The following data cover 20 crystals that contain carbon. For each, the table gives the shear modulus, formation energy, elastic constant C11 and bulk modulus, calculated with MACE-MPA-0 in MACE.

\begin{tabular}{lrrrrr}
\hline
crystal & structure & shear modulus (GPa) & formation energy (eV/atom) & C11 (GPa) & bulk modulus (GPa) \\
\hline
Hf3CN2 & I4/mmm & 172.62 & -1.6181 & 520.42 & 290.8 \\
ZrHf5C2N4 & P-3m1 & 158.49 & -1.5500 & 483.08 & 273.2 \\
ZrHf2TiC2N2 & P4/mmm & 189.59 & -1.4014 & 539.59 & 274.7 \\
Zr2NbCN2 & I4mm & 134.70 & -1.2762 & 449.63 & 263.9 \\
HfTa2CN2 & P-3m1 & 139.07 & -1.2030 & 481.53 & 300.1 \\
HfTa2C3 & P-3m1 & 227.41 & -0.8156 & 640.76 & 353.0 \\
Zr5Al2C3 & R-3m & 98.99 & -0.7352 & 283.14 & 154.6 \\
HfTa3Al2C2 & P3m1 & 109.82 & -0.5987 & 344.55 & 185.8 \\
HfTiWC2 & R3m & 95.90 & -0.5831 & 404.08 & 229.9 \\
LuNbC2 & R-3m & 136.65 & -0.5641 & 412.01 & 220.0 \\
TaVC2 & P4/mmm & 191.32 & -0.5465 & 585.90 & 332.1 \\
ZrTa6SiC4 & P-6m2 & 75.30 & -0.5236 & 386.03 & 242.8 \\
MgTi6AlC2 & P4/mmm & 77.26 & -0.4767 & 239.05 & 132.2 \\
ScCo3C & Pm-3m & 76.19 & -0.2776 & 308.34 & 173.9 \\
Al2Fe6C & P4/mmm & 92.84 & -0.2004 & 343.25 & 200.3 \\
TaWMo2C4 & P3m1 & 151.37 & -0.1349 & 609.61 & 390.2 \\
CaTaB4C4 & P4/m & 72.20 & -0.0677 & 585.01 & 206.2 \\
Si12Sn3C & P3m1 & 33.71 & 0.1652 & 114.07 & 67.9 \\
CrMoC2 & P4/mmm & 116.00 & 0.1745 & 503.25 & 324.1 \\
Mn6Zn2SeC & P4/mmm & 35.52 & 0.3585 & 244.13 & 96.0 \\
\hline
\end{tabular}

As a rule, crystals with a higher formation energy have a lower shear modulus, though the tendency is not strict. One exception is TaVC2. Its formation energy is higher than that of Zr2NbCN2 (−0.5465 eV/atom against −1.2762 eV/atom), yet its shear modulus is higher (191.32 GPa against 134.70 GPa). Of the crystals listed, Mn6Zn2SeC has the highest formation energy, at 0.3585 eV/atom, and Hf3CN2 has the lowest formation energy, at −1.6181 eV/atom.